This table covers 16 crystals of space group P4mm that contain lead. Their band gaps were calculated with PBE using CP2K. The crystal structures had been relaxed with PBEsol before these calculations. Mean atomic masses in the table come directly from the formulas, not from the calculations.

```
crystal       band gap (eV)  mean atomic mass (u)
IrRuGePb               0.00                   143
Nb2SnPb3O9             0.00                    71
HgSnPb2Te4             0.00                   156
CaNb2PbO6              0.00                    53
ZrNb2Pb3O9             0.00                    70
VPbO3                  0.00                    61
ZrNbPb2O6              0.00                    69
TaGaPb2N4              0.56                    90
SnPbO3                 1.00                    75
CaSn2PbO6              1.17                    58
Cs2Pb2Br3Cl3           1.47                   103
ZrSiPb2O6              2.08                    63
Zr2SnPb3O9             2.25                    71
ZrSnPb2O6              2.28                    72
CaZr2PbO6              2.91                    53
CaHf2PbO6              3.07                    70
```

In this set, the mean atomic mass does not follow the band gap in any recognizable way. Among the 4 crystals that contain niobium, the band gap averages 0.00 eV. The remaining crystals average 1.40 eV.

As a rule, band gaps from PBE fall below the measured ones.